Calculated values of the band gap and effective hole mass are reported here for 6 crystals that contain selenium. All calculations used PBEsol+D3(BJ) as implemented in VASP. The structures used here are those obtained from an earlier relaxation with PBE.

```
crystal	structure	band gap (eV)	hole mass (mₑ)
Zn7Te2Se2S3	Imm2	0.8	0.362
Mg6ZnSe7	R-3m	0.9	0.653
K2Se5	P2_12_12_1	0.9	1.451
Rb2Se5	P2_12_12_1	1.0	1.445
Cs2Se5	P2_12_12_1	1.1	2.031
MgZnSe2	P3m1	1.4	0.329
```

The largest effective hole mass in the table belongs to Cs2Se5 (2.031 mₑ). The smallest belongs to MgZnSe2 (0.329 mₑ). Comparing band gap with effective hole mass across the table reveals no clear trend. For K2Se5 1.451 mₑ, Rb2Se5 1.445 mₑ, Cs2Se5 2.031 mₑ, the effective hole mass shows no steady trend as the varying element descends its group. Of the crystals listed, 3 contain zinc. Their mean effective hole mass is 0.448 mₑ, while that of the others is 1.642 mₑ.